Given: the distance to the site's neighbours and change in volume per atom of 14 point defects in crystals that contain gallium, as calculated with PET-OMat-S+D3(BJ) in UPET.

| crystal | crystal structure | defect | mean distance to neighbours (Å) | change in volume (%) |
|---|---|---|---|---|
| GaAgTe2 | I-42d | Sn-doped, cell of 32 atoms | 2.8487 | 1.8 |
| GaBP2 | P3m1 | S-doped, +0.5% biaxial strain in the (0001) plane, cell of 36 atoms | 2.3477 | −0.2 |
| GaInS2 | P-6m2 | 25% P | 2.3011 | 1.0 |
| Al2Ga2InAs5 | R3m | 16.7% Sn | 2.6389 | 1.9 |
| GaInSe2 | P3m1 | 6.25% P | 2.3720 | −1.1 |
| AlGa3B2P6 | Pm | 8.33% C | 1.8806 | −4.0 |
| Ga4TeSe3 | P3m1 | Sn-doped, cell of 32 atoms | 2.6502 | 1.2 |
| Ga8Te2Se5S | P3m1 | 16.7% Br | 2.6312 | −0.4 |
| Ga2AsN | P3m1 | 12.5% Ge | 2.3777 | −0.6 |
| GaAlAs2 | P3m1 | 8.33% Ge | 2.4917 | 0.2 |
| GaAl3N4 | P-43m | O-doped, cell of 32 atoms | 1.9772 | −0.4 |
| Al2GaP3 | P3m1 | 16.7% Si | 2.4607 | 1.7 |
| Ga4Se3S | Pm | I-doped, cell of 32 atoms | 2.7761 | 1.9 |
| Ga3As2P | P3m1 | Se-doped, cell of 24 atoms | 2.5663 | 2.0 |

Where the distance to the site's neighbours is larger, the change in volume per atom tends to be larger as well. Ga8Te2Se5S with 16.7% Br breaks this tendency: its distance to the site's neighbours is larger than that of GaInS2 with 25% P (2.6312 Å against 2.3011 Å), yet its change in volume per atom is smaller (−0.4 % against 1.0 %).

Compare Sn-doped GaAgTe2 with Se-doped Ga3As2P as well. The distance to the site's neighbours of Sn-doped GaAgTe2 is larger (2.8487 Å versus 2.5663 Å), while its change in volume per atom is smaller (1.8 % versus 2.0 %), which is another exception. Averaged over the 3 crystals that contain tellurium, the distance to the site's neighbours is 2.7100 Å, against 2.3809 Å for the others.